We calculated the density and mean nearest-neighbour distance of 12 crystals of three elements with PBE in VASP, and the results are listed below. As a rule, volumes from PBE are slightly larger than measured, so the densities it gives are slightly lower than measured.

<table>
<tr><th>crystal</th><th>density (g/cm³)</th><th>mean nearest-neighbour distance (Å)</th></tr>
<tr><td>Pt6SbP (I4mm)</td><td>16.56</td><td>2.6385</td></tr>
<tr><td>CoAgBi4 (P2_1/c)</td><td>10.51</td><td>2.6461</td></tr>
<tr><td>Zr4CoHg (I422)</td><td>8.45</td><td>2.8109</td></tr>
<tr><td>TiAlCo4 (F-43m)</td><td>7.11</td><td>2.4694</td></tr>
<tr><td>ScCo3C (Pm-3m)</td><td>7.03</td><td>2.0612</td></tr>
<tr><td>Ca2WN2 (C2/m)</td><td>5.77</td><td>2.1248</td></tr>
<tr><td>AlB4As5 (Imm2)</td><td>4.72</td><td>2.1297</td></tr>
<tr><td>CoNiF4 (Cmmm)</td><td>4.58</td><td>2.0247</td></tr>
<tr><td>Na2ZnSe2 (P2_1/c)</td><td>3.60</td><td>2.6431</td></tr>
<tr><td>Mg6CdSn (P4/mmm)</td><td>3.49</td><td>3.1435</td></tr>
<tr><td>Na3CuBr4 (P-43m)</td><td>2.89</td><td>2.6388</td></tr>
<tr><td>Li3NO4 (Pnma)</td><td>2.26</td><td>1.5807</td></tr>
</table>

The density ranges from 2.26 g/cm³ for Li3NO4 up to 16.56 g/cm³ for Pt6SbP. Sorting by mean nearest-neighbour distance leaves the density scattered without a clear pattern. The mean nearest-neighbour distance of Pt6SbP, 2.6385 Å, is very close to that of CoAgBi4, 2.6461 Å. Their density is not: 16.56 g/cm³ for Pt6SbP and 10.51 g/cm³ for CoAgBi4.